Properties of point defects in crystals that contain carbon: density of states near the Fermi level and maximum shift of a host atom

Listed here are density of states near the Fermi level and maximum shift of a host atom for 10 point defects in crystals that contain carbon. The values were obtained from calculations with r2SCAN in VASP.

```
crystal    crystal structure                                      defect  DOS within 0.4 eV of the Fermi level (states/eV per atom)  max. shift of a host atom (Å)
TiTaNbC3                I4mm         Ti-on-Nb antisite, cell of 30 atoms                                                       0.31                            0.0
Zr6CN5                 P-3m1  Zr vacancy (site 2 of 3), cell of 35 atoms                                                       0.25                            0.1
Ti4CN3                  Cmmm   N vacancy (site 2 of 2), cell of 31 atoms                                                       0.35                            0.1
Si5C                    P2/m           Si interstitial, cell of 25 atoms                                                       0.13                            1.5
Si2GeC                  Cmm2   C vacancy (site 2 of 2), cell of 31 atoms                                                       0.09                            0.6
Si3GeSnC3                 Cm         Si-on-Ge antisite, cell of 32 atoms                                                       0.07                            0.0
Hf2TiC3                P-3m1            O interstitial, cell of 25 atoms                                                       0.13                            0.2
TiTa2C3                 Immm   C vacancy (site 2 of 2), cell of 29 atoms                                                       0.29                            0.1
NbVC2                   R-3m            O interstitial, cell of 29 atoms                                                       0.40                            0.4
WMoSiC                  P3m1                Si vacancy, cell of 35 atoms                                                       0.47                            0.1
```

The density of states near the Fermi level and the maximum shift of a host atom do not appear to be related in any clear way here. The 4 crystals that contain silicon have a mean maximum shift of a host atom of 0.6 Å, against 0.2 Å for the remaining crystals.